Distance to the site's neighbours and change in volume per atom of point defects in crystals that contain arsenic

Here, 10 point defects in crystals that contain arsenic are listed with their distance to the site's neighbours and change in volume per atom. Each value was computed with PBEsol in the unnamed code.

```
crystal	crystal structure	defect	mean distance to neighbours (Å)	change in volume (%)
Ga3SbAsP	P3m1	25% Te	2.69	1.23
Ga2SbAs	P-4m2	12.5% Sn, +2.4% biaxial strain in the (001) plane	2.60	0.14
In8As5N3	I-4m2	S-doped, cell of 32 atoms	2.58	-0.61
In2SbAs	R3m	Si-doped, cell of 28 atoms	2.57	-1.98
AlIn4As2P3	R3m	16.7% C	2.48	-2.38
Al2AsP	P3m1	Ge-doped, cell of 48 atoms	2.47	0.22
ZnGeAs2	I-42d	Si-doped, cell of 32 atoms	2.38	-0.39
SrNiAgAs2	I-4m2	25% P, +2% biaxial strain in the (001) plane	2.38	-2.23
AlIn5As2P4	Cm	N-doped, cell of 36 atoms	2.18	-2.89
Ga3InSbAs3	Cm	16.7% C	2.10	-7.49
```

Ga3SbAsP with 25% Te has a change in volume per atom of 1.23 %. This is the largest change in volume per atom in the table. Ga3InSbAs3 with 16.7% C has the smallest change in volume per atom, at −7.49 %. Crystals with a larger distance to the site's neighbours tend to have a larger change in volume per atom as well. This is a general trend and not a strict rule. Comparing S-doped In8As5N3 and Ge-doped Al2AsP shows an exception. The distance to the site's neighbours is larger for S-doped In8As5N3 (2.58 Å) than for Ge-doped Al2AsP (2.47 Å). The change in volume per atom, however, is smaller for S-doped In8As5N3 (−0.61 %) than for Ge-doped Al2AsP (0.22 %). AlIn4As2P3 with 16.7% C and Si-doped ZnGeAs2 are another exception. AlIn4As2P3 with 16.7% C has the larger distance to the site's neighbours, with 2.48 Å against 2.38 Å. Still, its change in volume per atom of −2.38 % is smaller than the −0.39 % of Si-doped ZnGeAs2. A mean change in volume per atom of −3.07 % is found for the 5 crystals that contain indium. The remaining crystals give a mean of −0.21 %.